Calculated bulk modulus and Young's modulus of crystals of three elements

For 11 crystals of three elements, the bulk modulus and Young's modulus are given in the following table. The values were obtained from calculations with MACE-MPA-0 in MACE.

| crystal | structure | bulk modulus (GPa) | Young's modulus (GPa) |
|---|---|---|---|
| Li2TmIn | Heusler | 51 | 77 |
| Ca2MgSe3 | Cc | 35 | 19 |
| Ba3Au2O6 | I4/mmm | 80 | 73 |
| Ti2SiGe | Pmc2_1 | 144 | 199 |
| La4AsN3 | Pm-3m | 96 | 140 |
| V6PdPt | Pm-3 | 178 | 197 |
| TiInO3 | cubic perovskite | 215 | 189 |
| CsCdBr3 | cubic perovskite | 23 | 31 |
| SrCu7O12 | Im-3 | 153 | 146 |
| TaMoB4 | Pmmm | 271 | 462 |
| NbSiC2 | Cm | 149 | 154 |

The lowest bulk modulus in this set, 23 GPa, belongs to CsCdBr3, and the highest bulk modulus, 271 GPa, belongs to TaMoB4. When the crystals are compared in pairs, the one with the higher Young's modulus usually also has the higher bulk modulus. Not all crystals follow the trend, as Ti2SiGe and TiInO3 show. The Young's modulus is higher for Ti2SiGe (199 GPa versus 189 GPa), but the bulk modulus of Ti2SiGe, 144 GPa, is lower than that of TiInO3, 215 GPa.